This table covers 15 point defects in crystals that contain oxygen. For each, it gives the change in volume per atom and distance to the site's neighbours. We calculated them with PET-OMat-S in UPET.

```
crystal      crystal structure                                                               defect  change in volume (%)  mean distance to neighbours (Å)
Ba3Zr2O7                I4/mmm                                                             14.3% As                 14.68                           2.8928
SiO2                    P3_121                                                             11.1% Sb                  6.74                           1.9864
VO2                     rutile                    12.5% Bi, +2.4% biaxial strain in the (001) plane                  4.21                           2.2460
LaAsO4                  I4_1/a                                           Sn-doped, cell of 24 atoms                  3.17                           1.9822
Sr3MoO6                 P2_1/c                                            S-doped, cell of 40 atoms                  2.48                           2.4979
ZrSiO4                  I4_1/a                                                              6.25% N                  0.77                           1.7437
Cu2O                     Pn-3m                                           Mn-doped, cell of 48 atoms                  0.72                           1.9610
Zn3CdO4                     Pm  Ag-doped, −1.5% biaxial strain in the (001) plane, cell of 32 atoms                  0.67                           2.2265
RbLaO2                    R-3m                                            N-doped, cell of 28 atoms                  0.61                           2.5196
CaZrTa2O8                   C2                                            W-doped, cell of 24 atoms                  0.40                           1.9465
MgZn3O4                     Pm                                                                25% N                  0.38                           2.0074
La4Zr3HfO14               R-3m                                            H-doped, cell of 44 atoms                 -0.09                           2.1400
SrTiO3        cubic perovskite                                                              12.5% V                 -0.34                           1.9586
LaRhO3                    Pnma                                                               25% Sr                 -0.70                           2.6164
ZnSnO3                     R-3                                           Fe-doped, cell of 40 atoms                 -1.07                           2.0576
```

In this set, the change in volume per atom does not follow the distance to the site's neighbours in any clear way. In this table, the distance to the site's neighbours of Ba3Zr2O7 with 14.3% As is the largest, at 2.8928 Å. That of ZrSiO4 with 6.25% N is the smallest, at 1.7437 Å.